## Crystals that contain carbon and their mean nearest-neighbour distance and density of states near the Fermi level

We calculated the mean nearest-neighbour distance and density of states near the Fermi level of 18 crystals that contain carbon with PBE, using GPAW 26.7.0. The results are given in the table.

```
crystal            mean nearest-neighbour distance (Å)  DOS within 0.2 eV of the Fermi level (states/eV per atom)
Si3C (P2_1/m)                                     2.00                                                        0.2
CrMoC (P3m1)                                      2.02                                                        0.7
NiC (rock salt)                                   2.03                                                        0.7
VSbC2 (P6_3mc)                                    2.04                                                        0.6
NbV3C4 (P4/mmm)                                   2.06                                                        0.6
CaNi3C (Pm-3m)                                    2.14                                                        1.0
VInSnC (P3m1)                                     2.16                                                        0.7
Ga2Fe3Co3C (P4mm)                                 2.18                                                        0.7
TaSi2Ge2C (P3m1)                                  2.18                                                        0.4
Ti2SiC (Pmn2_1)                                   2.19                                                        0.4
MoC (NiAs type)                                   2.21                                                        0.4
TiC (WC type)                                     2.22                                                        0.2
TaVSiC (R3m)                                      2.23                                                        0.9
ZrTa3C4 (Pmm2)                                    2.27                                                        0.8
Ta3NbC4 (Pmm2)                                    2.27                                                        0.8
Ti4AlGeC2 (P-6m2)                                 2.29                                                        0.4
TiNbAlC (P-6m2)                                   2.32                                                        0.4
HfTaSiC (P4/mmm)                                  2.46                                                        0.4
```

We find no clear link between the mean nearest-neighbour distance and the density of states near the Fermi level here. TiC and TaVSiC have nearly the same mean nearest-neighbour distance, 2.22 Å and 2.23 Å. Their densities of states near the Fermi level differ clearly, 0.2 states/eV per atom against 0.9 states/eV per atom. HfTaSiC has the largest mean nearest-neighbour distance, at 2.46 Å, and Si3C the smallest, at 2.00 Å.